The table below collects the mean nearest-neighbour distance, longitudinal speed of sound, heat capacity at 300 K and bulk modulus of 10 crystals of two elements, all of which were calculated at the PET-OMAD-S level with UPET.

```
crystal           mean nearest-neighbour distance (Å)  longitudinal speed of sound (km/s)  isobaric heat capacity at 300 K (J/(K·mol of atoms))  bulk modulus (GPa)
SiO2 (rutile)                                  1.7665                               11.43                                                    14                 281
NiS (NiAs type)                                2.3397                                5.38                                                    25                 145
Ta3Ga2 (P4/mbm)                                2.5486                                4.79                                                    24                 184
GaRu (CsCl type)                               2.5878                                5.54                                                    24                 206
AlPt (P2_13)                                   2.5946                                4.66                                                    23                 183
TaV3 (Fm-3m)                                   2.6388                                4.28                                                    24                 165
Al3Pt (P-6m2)                                  2.6528                                4.36                                                    23                 105
CaGe2 (R-3m)                                   2.7094                                4.87                                                    24                  52
YSb (rock salt)                                3.0574                                4.31                                                    24                  66
RbI (CsCl type)                                3.7696                                2.29                                                    26                  13
```

The data suggest that the mean nearest-neighbour distance is generally smaller in crystals whose bulk modulus is higher. One pair that goes against it is GaRu and NiS. Although GaRu has the higher bulk modulus, 206 GPa compared with 145 GPa, its mean nearest-neighbour distance of 2.5878 Å is larger than the 2.3397 Å of NiS. At one end of the range of bulk moduli stands SiO2 with 281 GPa, at the other RbI with 13 GPa.